## Maximum shift of a host atom, maximum gap near the Fermi level and outward shift of the neighbours for a set of point defects in crystals that contain phosphorus

Listed here are 7 point defects in crystals that contain phosphorus with their maximum shift of a host atom, maximum gap near the Fermi level and outward shift of the neighbours, all calculated at the PBEsol level using Quantum ESPRESSO 7.5.

| crystal | crystal structure | defect | max. shift of a host atom (Å) | max. gap near the Fermi level (eV) | mean outward shift of neighbours (Å) |
|---|---|---|---|---|---|
| In2AsP | P3m1 | P vacancy, cell of 35 atoms | 0.8 | 0.22 | −0.25 |
| In3AsP2 | P3m1 | In vacancy (next to 1 As and 3 P), cell of 23 atoms | 0.5 | 0.27 | −0.28 |
| Al4SbAs2P | Pm | Al vacancy (next to 3 As and 1 Sb), cell of 31 atoms | 0.8 | 0.36 | −0.32 |
| In5SbP4 | I-4 | In vacancy (next to 4 P), cell of 29 atoms | 0.2 | 0.41 | −0.24 |
| GaP | zinc blende | P-on-Ga antisite, cell of 32 atoms | 0.0 | 0.51 | 0.04 |
| ScInPN | R3m | P vacancy, cell of 27 atoms | 0.4 | 0.75 | −0.22 |
| Al2AsP | R3m | P vacancy, +1.2% biaxial strain in the (0001) plane, cell of 27 atoms | 0.6 | 0.99 | −0.16 |

Of these crystals, the P-on-Ga antisite in GaP has the largest outward shift of the neighbours, at 0.04 Å, whilst the Al vacancy in Al4SbAs2P has the smallest outward shift of the neighbours, at −0.32 Å. The maximum gap near the Fermi level generally follows the outward shift of the neighbours: where one is larger, the other is usually larger. The tendency does not hold for the P vacancy in In2AsP against the Al vacancy in Al4SbAs2P: the outward shift of the neighbours is larger for the P vacancy in In2AsP (−0.25 Å against −0.32 Å), whereas its maximum gap near the Fermi level is smaller (0.22 eV against 0.36 eV). Splitting the table, the 4 crystals that contain arsenic give a mean outward shift of the neighbours of −0.25 Å, the remainder −0.14 Å.